Calculated defect formation energy, density of states near the Fermi level and outward shift of the neighbours for point defects in crystals that contain zirconium

Each row is one of 8 point defects in crystals that contain zirconium. The columns give defect formation energy, density of states near the Fermi level and outward shift of the neighbours. Every value was calculated with r2SCAN, using VASP.

```
crystal     crystal structure                                      defect  defect formation energy (eV)  DOS within 0.4 eV of the Fermi level (states/eV per atom)  mean outward shift of neighbours (Å)
Zr2CS                P6_3/mmc          Zr-on-C antisite, cell of 32 atoms                           9.9                                                        0.3                                  0.16
ZrTi3N4                 Pm-3m  N vacancy (next to 6 Ti), cell of 31 atoms                           2.9                                                        0.4                                  0.14
Zr2TaC3                 P-3m1                Zr vacancy, cell of 23 atoms                           7.9                                                        0.3                                  0.08
Zr2TiN3                  P2/m  Zr vacancy (site 3 of 3), cell of 23 atoms                           3.6                                                        0.3                                  0.07
ZrHf2TiSi8               C222         Zr-on-Hf antisite, cell of 24 atoms                          −0.1                                                        0.3                                  0.01
Zr2Ir                  I4/mcm                Ir vacancy, cell of 23 atoms                           1.5                                                        1.1                                 −0.01
Zr4GeSb7                   Pm  Sb vacancy (site 7 of 7), cell of 23 atoms                           1.1                                                        0.4                                 −0.08
Zr5CdPb3             P6_3/mcm                Cd vacancy, cell of 35 atoms                           0.7                                                        0.7                                 −0.11
```

The Zr-on-C antisite in Zr2CS has the largest outward shift of the neighbours in the table: 0.16 Å. The Cd vacancy in Zr5CdPb3 has the smallest: −0.11 Å. Sorting by defect formation energy roughly sorts by outward shift of the neighbours too. The crystals with a higher defect formation energy mostly show a larger outward shift of the neighbours. The trend fails for the Sb vacancy in Zr4GeSb7 and the Zr-on-Hf antisite in ZrHf2TiSi8. By defect formation energy, the Sb vacancy in Zr4GeSb7 is ahead: 1.1 eV against −0.1 eV. By outward shift of the neighbours, the result is smaller for the Sb vacancy in Zr4GeSb7: −0.08 Å against 0.01 Å. The defect energies are for neutral defects. Atoms are exchanged with the pure elements.